The table covers 9 crystals that contain nitrogen. Its columns give the band gaps, as calculated with B3PW91 in PySCF. Before the calculations, all structures were relaxed with PBEsol. The mean atomic mass is not a calculated result. It follows from the chemical formula.

```
crystal           band gap (eV)  mean atomic mass (u)
InN (wurtzite)            0.961                 64.41
YN (WC type)              1.153                 51.46
YN (rock salt)            1.388                 51.46
CsTiCuN2 (P-4m2)          1.568                 54.47
B2PN (P3m1)               1.610                 16.65
GaInN2 (P3m1)             1.673                 53.14
RbTiCuN2 (P-4m2)          2.248                 44.98
Li2GeN2 (I4/mmm)          2.484                 22.90
Li2CN2 (I4/mmm)           5.506                 10.78
```

Most crystals with a larger band gap show a lower mean atomic mass. CsTiCuN2 goes against this tendency when set beside YN (WC type). Its band gap is larger (1.568 eV against 1.153 eV). Its mean atomic mass is higher (54.47 u against 51.46 u). The smallest band gap is found for InN, with 0.961 eV. The largest is found for Li2CN2, with 5.506 eV.